## Crystals of space group P-31m that contain nitrogen: density and lattice parameter a

For 7 crystals of space group P-31m that contain nitrogen we compute the density and lattice parameter a with MACE-MPA-0, using MACE 0.3.16, and collect the results in the table below. We derive the mean atomic mass from the formula alone, not from the calculations.

```
crystal  mean atomic mass (u)  density (g/cm³)  a (Å)
HfTi5N6                  41.8            6.775   5.16
HfMo5N6                  61.9            9.927   4.98
Zr3C2N                   52.0            6.746   5.66
Nb2N                     66.6            8.003   5.34
Mn2N                     41.3            7.000   4.82
Cr2N                     39.3            6.988   4.67
V2N                      38.6            6.064   4.94
```

The mean atomic mass and the lattice parameter a largely move together: where the mean atomic mass is higher, the lattice parameter a is usually larger too. One exception concerns HfMo5N6 and HfTi5N6: HfMo5N6 has the higher mean atomic mass, 61.9 u compared with 41.8 u, but its lattice parameter a, 4.98 Å, is smaller than the 5.16 Å of HfTi5N6. The lattice parameter a spans a range from 4.67 Å for Cr2N to 5.66 Å for Zr3C2N.